This table collects calculated band gap and mean nearest-neighbour distance for 8 crystals of space group C222 that contain oxygen, obtained with PBEsol as implemented in VASP. No calculation is needed for the mean atomic mass, which is determined by the formula.

```
crystal    mean atomic mass (u)  band gap (eV)  mean nearest-neighbour distance (Å)
Si2CO6                       18            5.9                                1.482
Ti2SiO6                      24            3.6                                1.708
Ge2CO6                       28            3.5                                1.541
Sn2CO6                       38            1.7                                1.630
AlSi2O6                      20            0.0                                1.626
Zr3MoO8                      41            0.0                                2.042
Ti2NbMoO8                    34            0.0                                1.971
Zr2HfVO8                     45            0.0                                1.987
```

Replacing one element by the next heavier member of its group lowers the band gap each time: Si2CO6 5.9 eV, Ge2CO6 3.5 eV, Sn2CO6 1.7 eV. On the whole, the band gap runs against the mean nearest-neighbour distance, with a larger mean nearest-neighbour distance usually accompanied by a smaller band gap. For Ti2SiO6 and AlSi2O6, the tendency is reversed. Although Ti2SiO6 has the larger mean nearest-neighbour distance (1.708 Å against 1.626 Å), its band gap of 3.6 eV is larger than that of AlSi2O6, 0.0 eV. A mean band gap of 3.7 eV holds for the 3 crystals that contain carbon, against 0.7 eV for all others.